The table below holds 13 point defects in crystals that contain nitrogen. Its columns give the distance to the site's neighbours and change in volume per atom. The values come from calculations with r2SCAN in VASP.

\begin{tabular}{lrrrr}
\hline
crystal & crystal structure & defect & mean distance to neighbours (Å) & change in volume (\%) \\
\hline
Si2GeN4 & P2\_1/m & O-doped, cell of 28 atoms & 1.8140 & 1.4 \\
MgSiN2 & Pna2\_1 & 12.5\% Sb & 2.0626 & 4.1 \\
AlGaIn2N4 & I-4 & Hg-doped, cell of 32 atoms & 2.2470 & 2.7 \\
Ta3VW2N6 & Pmm2 & 8.33\% O & 2.2477 & 0.4 \\
ZrTi3N4 & Cmmm & 6.25\% O & 2.2645 & 0.3 \\
SrMg2N2 & P-3m1 & C-doped, cell of 30 atoms & 2.2742 & 1.5 \\
Ti7C2N5 & C2/m & 10\% P & 2.3165 & 4.3 \\
HfTi3C3N & R3m & Na-doped, cell of 32 atoms & 2.3182 & -0.3 \\
ScInN2 & Pmm2 & 8.33\% C & 2.3224 & 1.0 \\
ScN & rock salt & Pb-doped, cell of 32 atoms & 2.3261 & 1.4 \\
Si2N2O & Cmc2\_1 & Na-doped, cell of 30 atoms & 2.3290 & 1.6 \\
HfTiCN & P4mm & P-doped, cell of 32 atoms & 2.3736 & 3.0 \\
Ga2PN & P3m1 & S-doped, cell of 32 atoms & 2.4058 & 4.2 \\
\hline
\end{tabular}

- Compare the distance to the site's neighbours with the change in volume per atom. No clear pattern connects the two in this table.
- The largest distance to the site's neighbours in the table is that of S-doped Ga2PN. The smallest is that of O-doped Si2GeN4.
- Consider the 3 crystals that contain silicon. Their distance to the site's neighbours averages 2.0685 Å. For all other crystals, the average is 2.3096 Å.